# Calculated band gaps for crystals of space group Imm2

The following table gives calculated band gaps for 9 crystals of space group Imm2. The calculations used HSE06+D3(BJ) and were carried out with VASP. Prior to these calculations, all structures had been relaxed using r2SCAN. Mean atomic masses are included for reference. They follow from the formula of each crystal. Not every crystal listed here has necessarily been made, and calculations of this kind cannot establish whether it can be. Some are known only on paper.

| crystal | band gap (eV) | mean atomic mass (u) |
|---|---|---|
| GaIn2SbAs2 | 0.497 | 95.2 |
| AlIn2SbAs2 | 0.724 | 88.0 |
| In3SbP2 | 0.639 | 88.0 |
| GaIn2Sb2As | 0.160 | 103.0 |
| Zn5TeSeS3 | 2.116 | 63.0 |
| Mg5TeSeS3 | 2.662 | 42.4 |
| Ga3Sb2As | 0.737 | 87.9 |
| Ga3In2As5 | 0.840 | 81.3 |
| Cd5TeSeS3 | 1.401 | 86.5 |

- Of the crystals listed, Mg5TeSeS3 has the largest band gap (2.662 eV) and GaIn2Sb2As the smallest (0.160 eV).
- As a tendency, the mean atomic mass is lower for crystals whose band gap is larger.
- Cd5TeSeS3 and Ga3In2As5 run against the tendency: with a band gap of 1.401 eV against 0.840 eV, Cd5TeSeS3 has the larger band gap, whereas its mean atomic mass, 86.5 u against 81.3 u, is higher.
- Averaged over the 3 crystals that contain sulfur, the band gap is 2.060 eV, while the remaining crystals average 0.600 eV.